This table gives 7 single layers and their effective electron mass and minimum direct gap. All values come from PBEsol+SOC calculations run in GPAW. The geometries come from an earlier relaxation with PBEsol.

\begin{tabular}{lrr}
\hline
crystal & electron mass (mₑ) & minimum direct gap (eV) \\
\hline
ScSbS3 & 0.3 & 1.398 \\
AlGaO3 & 0.4 & 2.273 \\
AlInO3 & 0.5 & 1.620 \\
GaSBr & 0.6 & 1.528 \\
ScSbSe3 & 0.2 & 1.097 \\
ScSbTe3 & 0.8 & 0.615 \\
ScAlO3 & 0.7 & 2.234 \\
\hline
\end{tabular}

Knowing the minimum direct gap of a crystal in this table says little about its effective electron mass. The mean minimum direct gap is 2.042 eV for the 3 crystals that contain oxygen. It is 1.159 eV for the rest. AlGaO3 and ScAlO3 have nearly the same minimum direct gap, 2.273 eV and 2.234 eV. Their effective electron mass differs clearly, at 0.4 mₑ and 0.7 mₑ. Of the crystals in the table, AlGaO3 has the largest minimum direct gap, at 2.273 eV. ScSbTe3 has the smallest, at 0.615 eV.